The table lists the band gap and formation energy of 18 crystals that contain bromine, all calculated with PBEsol in VASP.

\begin{tabular}{lrrr}
\hline
crystal & structure & band gap (eV) & formation energy (eV/atom) \\
\hline
Ca5Br8Cl2 & P4/n & 4.2 & -2.223 \\
CsKPb2Br6 & P4/mmm & 1.4 & -1.341 \\
CsRbSI3Br3 & R3m & 0.7 & -0.915 \\
La5Pb3Br & P6\_3/mcm & 0.0 & -0.918 \\
CaHfAsBr & Pmm2 & 0.0 & -0.787 \\
MgSnPbBr6 & P312 & 1.7 & -1.131 \\
CsKPb2Br6 & Amm2 & 1.9 & -1.381 \\
Cu5Br4F & I4/mmm & 0.0 & -0.272 \\
Rb2Li2AsBr & R3m & 0.2 & -0.684 \\
Na2PdBr3Cl & Amm2 & 0.8 & -1.161 \\
K2TeBr3Cl3 & R3m & 2.1 & -1.223 \\
NaInBrCl & P4mm & 2.0 & -1.165 \\
La3GaBr3 & Pm-3m & 0.0 & -1.511 \\
Zn3Br4F2 & I4/mmm & 1.6 & -1.252 \\
LiBr & NiAs type & 5.0 & -1.667 \\
Cs2SnBr2Cl4 & I4/mmm & 2.0 & -1.531 \\
LiBr & CsCl type & 3.1 & -1.415 \\
Li3AgBr4 & R-3m & 2.9 & -1.341 \\
\hline
\end{tabular}

Taken over the whole table, a lower formation energy is mostly found together with a larger band gap. With a band gap of 1.7 eV, MgSnPbBr6 exceeds La3GaBr3 (0.0 eV) in this respect, yet the formation energy of MgSnPbBr6, -1.131 eV/atom, is higher than that of La3GaBr3, -1.511 eV/atom. Among these crystals, Cu5Br4F has the highest formation energy, at -0.272 eV/atom, while Ca5Br8Cl2 has the lowest, at -2.223 eV/atom.